Computed gap between filled and empty levels and defect formation energy for point defects in crystals that contain aluminium

Calculated with PBEsol in VASP 6.6.1, the gap between filled and empty levels and defect formation energy of 10 point defects in crystals that contain aluminium are summarized in the following table.

```
crystal      crystal structure                                                                 defect  gap between filled and empty levels (eV)  defect formation energy (eV)
ScAlCu2O4                 C2/m                                    Al-on-Sc antisite, cell of 32 atoms                                     1.969                         1.141
ScAlN2                    Pmmm  Al vacancy, +1.6% biaxial strain in the (100) plane, cell of 63 atoms                                     0.000                         5.445
AlGaPN                  Pmn2_1                                     Ga-on-P antisite, cell of 32 atoms                                     0.114                         2.147
Al5GaP6                     Cm                                       O interstitial, cell of 49 atoms                                     1.512                        −1.935
AlGaInN3                  P3m1                                      Al interstitial, cell of 37 atoms                                     0.000                         2.115
Sc2AlGa2N5                R-3m                                    Ga-on-Al antisite, cell of 40 atoms                                     1.158                         2.294
Al6AsP5                  P-4m2                       As-on-P antisite (site 3 of 3), cell of 48 atoms                                     1.305                         0.316
Al2SbAs                  P-4m2                                    Al-on-As antisite, cell of 32 atoms                                     0.000                         2.970
Al4GaSb2As3               Imm2            As-on-Al antisite (next to 2 As and 2 Sb), cell of 30 atoms                                     0.422                         1.711
Ga3AlN4                  P-43m                                    Ga-on-Al antisite, cell of 32 atoms                                     2.189                         1.753
```

Crystals with a higher defect formation energy tend to have a smaller gap between filled and empty levels. For the Ga-on-Al antisite in Ga3AlN4 and the As-on-P antisite in Al6AsP5, the trend does not hold: the defect formation energy is 1.753 eV for the Ga-on-Al antisite in Ga3AlN4 and 0.316 eV for the As-on-P antisite in Al6AsP5, whereas the gap between filled and empty levels is 2.189 eV and 1.305 eV, respectively, so the gap between filled and empty levels of the Ga-on-Al antisite in Ga3AlN4 is larger.